# Films that contain caesium: ionisation energy and minimum direct gap

This table holds ionisation energy and minimum direct gap for 6 films that contain caesium, each obtained from r2SCAN calculations run in GPAW. Before the calculations, each structure was relaxed using PBEsol.

```
crystal            crystal structure                     film  ionisation energy (eV)  minimum direct gap (eV)
Cs2Ga2Br3Cl3(110)               Fmm2                    7.5 Å                   5.912                     3.06
CsI(001)                   rock salt                   15.3 Å                   5.706                     4.62
CsKH2(001)                         –  11 Å, Cs at the surface                   2.056                     2.76
Cs2PdF6(110)                   Fm-3m                   12.6 Å                   7.570                     2.56
CsCl(110)                  CsCl type                    5.7 Å                   5.745                     5.22
Cs2HfCl6(111)                  Fm-3m                   11.9 Å                   7.182                     4.76
```

Cs2PdF6(110) has the highest ionisation energy in the table, 7.570 eV, and CsKH2(001) the lowest, 2.056 eV. In this set, minimum direct gap shows no clear dependence on ionisation energy.